### Young's modulus, mean nearest-neighbour distance and density for a set of crystals that contain aluminium

The table lists 10 crystals that contain aluminium with their Young's modulus, mean nearest-neighbour distance and density. We calculate all values with PET-MAD-S 1.6 in UPET.

```
crystal             Young's modulus (GPa)  mean nearest-neighbour distance (Å)  density (g/cm³)
Y2ScAl2In3N8 (Pm)                   254.8                                 2.24              6.4
ScAl4GaN6 (Cm)                      252.7                                 1.91              3.8
Al5As2P3 (R3m)                      110.9                                 2.39              2.9
Al4GaAs5 (I-4)                      100.0                                 2.46              4.0
Al12Sb2As9P (Pm)                     95.8                                 2.46              3.7
Al4SbAs3 (P-43m)                     91.8                                 2.50              3.8
Al4Sb3As (P3m1)                      75.5                                 2.59              4.1
Li2AlAg (F-43m)                      68.5                                 2.72              4.0
Mg10Al3Sn (Cm)                       62.3                                 2.87              2.4
AlGaIn2Sb4 (I-42m)                   59.4                                 2.72              5.3
```

The Young's modulus and the mean nearest-neighbour distance tend to move in opposite directions. A higher Young's modulus usually goes with a smaller mean nearest-neighbour distance. An exception is Y2ScAl2In3N8 against ScAl4GaN6: Y2ScAl2In3N8 has the higher Young's modulus of the two (254.8 GPa against 252.7 GPa), yet its mean nearest-neighbour distance of 2.24 Å is larger than that of ScAl4GaN6 (1.91 Å). Y2ScAl2In3N8 has the highest Young's modulus in the table, at 254.8 GPa. AlGaIn2Sb4 has the lowest, at 59.4 GPa.